Density of states near the Fermi level, surface energy and mean nearest-neighbour distance for a set of films that contain palladium

Below are 11 films that contain palladium with their density of states near the Fermi level, surface energy and mean nearest-neighbour distance, all computed with PBE using VASP.

| crystal | crystal structure | film | DOS within 0.2 eV of the Fermi level (states/eV per atom) | surface energy (J/m²) | mean nearest-neighbour distance (Å) |
|---|---|---|---|---|---|
| PdBi(11-20) | NiAs type | 4.3 Å | 0.623 | 0.50 | 2.71 |
| PdBiSb(001) | P-1 | 6.3 Å | 0.506 | 0.30 | 2.78 |
| YPd2Sb2(100) | P4/nmm | 4.5 Å | 0.369 | 0.55 | 2.71 |
| Au3Pd(100) | C2/m | 4.7 Å | 0.436 | 0.92 | 2.85 |
| Pd3Pt2(100) | C2/m | 8.1 Å | 2.021 | 1.55 | 2.71 |
| NiPdPt2(110) | Pmmm | 8.9 Å | 1.686 | 1.48 | 2.67 |
| CoPd(10-10) | R-3m | 5.4 Å | 1.207 | 1.66 | 2.48 |
| NiPdBiSb(11-20) | P3m1 | 4.1 Å | 0.572 | 0.52 | 2.55 |
| MnCoPd2(110) | Pmmm | 6.7 Å | 0.992 | 1.45 | 2.61 |
| NiPd(10-10) | R-3m | 4.7 Å | 1.696 | 1.64 | 2.47 |
| MnCoNiPd(110) | Pmm2 | 8.6 Å | 0.951 | 1.60 | 2.48 |

The largest mean nearest-neighbour distance belongs to Au3Pd(100), at 2.85 Å, and the smallest mean nearest-neighbour distance to NiPd(10-10), at 2.47 Å. Sorting by mean nearest-neighbour distance roughly reverses the order by surface energy, with lower surface energies mostly among crystals of larger mean nearest-neighbour distance. The tendency fails for Pd3Pt2(100) compared with NiPdBiSb(11-20). Its mean nearest-neighbour distance is larger (2.71 Å against 2.55 Å), but its surface energy is higher (1.55 J/m² against 0.52 J/m²).